### Crystals of space group I4/m that contain selenium compared by elastic constant C33, Young's modulus and lattice parameter a

The elastic constant C33, Young's modulus and lattice parameter a of 6 crystals of space group I4/m that contain selenium were calculated with PET-OMat-S, using UPET 0.3.1, and are collected in the table.

```
crystal     C33 (GPa)  Young's modulus (GPa)    a (Å)
Sc5As4Se          193                  130.0   8.6775
Hf5Se4            158                  119.9  10.3419
Ag4TeSe5          125                   53.5   8.9342
Al2TeSe4           71                   43.6   7.9284
Ba2CuWSe6          47                   32.8   6.6256
Ba2CuMoSe6         45                   42.4   6.5559
```

There is a general tendency for the lattice parameter a to increase with the elastic constant C33. Sc5As4Se and Hf5Se4 go against this: Sc5As4Se has the higher elastic constant C33 (193 GPa against 158 GPa), yet its lattice parameter a is smaller (8.6775 Å against 10.3419 Å). At 10.3419 Å, the lattice parameter a of Hf5Se4 is the largest in the table. That of Ba2CuMoSe6, 6.5559 Å, is the smallest.